Crystals of space group F-43m that contain arsenic compared by density and volume per atom

Here are 7 crystals of space group F-43m that contain arsenic, with their density and volume per atom as calculated with PET-MAD-S 1.6 using UPET 0.3.1. Unlike the other columns, the mean atomic mass needs no calculation, since the formula alone fixes it.

```
crystal     mean atomic mass (u)  density (g/cm³)  volume per atom (Å³)
Ga2SbAs                     84.0             5.40                  25.9
AlInAs2                     72.9             4.73                  25.6
GaAlAs2                     61.6             4.47                  22.9
Ga2AsP                      61.3             4.74                  21.5
Ga2AsN                      57.1             5.57                  17.0
BaSrNiAsO6                  45.5             6.49                  11.6
Al2AsP                      40.0             3.06                  21.7
```

- Looking at volume per atom alone, Ga2SbAs leads with 25.9 Å³, and BaSrNiAsO6 trails with 11.6 Å³.
- As a rule, mean atomic mass and volume per atom rise together in this table.
- The tendency has exceptions, among them Ga2AsN and Al2AsP. Although the mean atomic mass of Ga2AsN is higher, at 57.1 u against 40.0 u, its volume per atom is smaller: 17.0 Å³ against 21.7 Å³.
- Among the 3 crystals that contain aluminium, the mean volume per atom is 23.4 Å³. For all the others it is 19.0 Å³.